Point defects in crystals that contain calcium and their substitution energy and distance to the site's neighbours

The table below lists substitution energy and distance to the site's neighbours for 7 point defects in crystals that contain calcium, all calculated at the PET-OMat-S+D3(BJ) level with UPET.

```
crystal    crystal structure                                                             defect  substitution energy (eV)  mean distance to neighbours (Å)
CaLiSb                P4/nmm  Sn-doped, +1% biaxial strain in the (001) plane, cell of 24 atoms                       1.3                            3.024
CaCl2                   Pnnm                                         Se-doped, cell of 24 atoms                       3.4                            2.874
CaZn2As2               P-3m1                                         Sb-doped, cell of 30 atoms                       2.5                            2.773
CaF2                fluorite                                         Bi-doped, cell of 24 atoms                       7.5                            2.509
CaLu2S4               spinel                                         Zn-doped, cell of 28 atoms                       2.8                            2.419
CaAl2O4               P2_1/m                                         Pb-doped, cell of 28 atoms                       7.8                            2.265
CaLi3MnN3                R-3                                         Cu-doped, cell of 32 atoms                       3.6                            2.189
```

For substitution energy, the range runs from 1.3 eV for Sn-doped CaLiSb up to 7.8 eV for Pb-doped CaAl2O4. In general, the distance to the site's neighbours is smaller where the substitution energy is higher, with some exceptions. Against this trend, Se-doped CaCl2 has a higher substitution energy than Sb-doped CaZn2As2 (3.4 eV and 2.5 eV), but its distance to the site's neighbours of 2.874 Å is larger than the 2.773 Å of Sb-doped CaZn2As2.

Defect energies are given for neutral defects, with atoms exchanged with the pure elements.